## Films with (10-10) faces and their ionisation energy, band gap and electron affinity

This covers 11 films with (10-10) faces. For each one the table gives ionisation energy, band gap and electron affinity, calculated with PBE in GPAW 26.7.0. All crystal structures come from an earlier relaxation with LDA.

| crystal | crystal structure | film | ionisation energy (eV) | band gap (eV) | electron affinity (eV) |
|---|---|---|---|---|---|
| Al4As3P(10-10) | – | 14 Å, P at the surface | 5.3 | 1.6 | 3.76 |
| Ga3As2N(10-10) | – | 10 Å, N at the surface | 4.7 | 0.2 | 4.49 |
| GaP(10-10) | wurtzite | 9.9 Å | 5.2 | 1.4 | 3.79 |
| AlAs(10-10) | – | 14 Å, As at the surface | 5.2 | 1.5 | 3.70 |
| GaInO3(10-10) | P6_3/mmc | 11.4 Å | 5.9 | 1.2 | 4.65 |
| Ga3As2P(10-10) | – | 10 Å, P at the surface | 5.2 | 1.3 | 3.88 |
| GaAs(10-10) | – | 10 Å, As at the surface | 4.9 | 1.1 | 3.80 |
| CdTe(10-10) | wurtzite | 11.8 Å | 5.2 | 1.3 | 3.84 |
| Ga3SbAs2(10-10) | – | 10 Å, Sb at the surface | 4.1 | 0.3 | 3.82 |
| Al4SbAs3(10-10) | – | 14 Å, Sb at the surface | 4.2 | 0.7 | 3.58 |
| AlN(10-10) | wurtzite | 8.0 Å | 5.6 | 2.6 | 2.96 |

If you sort by ionisation energy, the band gap mostly rises along with it. A higher ionisation energy tends to mean a larger band gap. GaInO3(10-10) and AlAs(10-10) go against this. GaInO3(10-10) has the higher ionisation energy of the two (5.9 eV against 5.2 eV), but its band gap is smaller: 1.2 eV against 1.5 eV.